This table collects 10 crystals that contain hydrogen. Their densities were calculated with VASP at the PBE level. Mean atomic masses are taken from the formulas and are not part of the calculated output.

```
crystal,structure,density (g/cm³),mean atomic mass (u)
MnH4,P-3m1,2.45,11.8
AlH,R-3m,2.45,14.0
Sb2P3H,P4/mmm,3.54,56.2
B2AsH2,Fmmm,3.75,19.7
CoH3,P1,5.60,15.5
Pr3MgH2,I4/mmm,5.83,74.8
MoH3,R-3c,6.23,24.7
MoH3,Pmm2,6.69,24.7
LuH2,fluorite,9.24,59.0
Bi3H2,R-3m,9.51,125.8
```

There is a general trend in the table for the density to be higher where the mean atomic mass is higher. An example that goes the other way: the mean atomic mass of Sb2P3H (56.2 u) is higher than that of CoH3 (15.5 u), and still Sb2P3H has a lower density, 3.54 g/cm³ compared with 5.60 g/cm³. Although its atoms are heavier, Sb2P3H is the less dense of the two because they take up more room, 26.36 Å³ per atom against 4.59 Å³ for CoH3. Pr3MgH2 and MoH3 (Pmm2) form another exception. The mean atomic mass of Pr3MgH2 is 74.8 u and that of MoH3 (Pmm2) is 24.7 u, so Pr3MgH2 has the higher mean atomic mass of the two. Its density, however, is lower: 5.83 g/cm³ for Pr3MgH2 against 6.69 g/cm³ for MoH3 (Pmm2). The atoms in Pr3MgH2 take up 21.32 Å³ each and those in MoH3 (Pmm2) take up 6.14 Å³. That difference is what makes Pr3MgH2 less dense, even with its heavier atoms. With PBE, calculated volumes are usually a bit larger than measured ones, and densities a bit smaller as a result.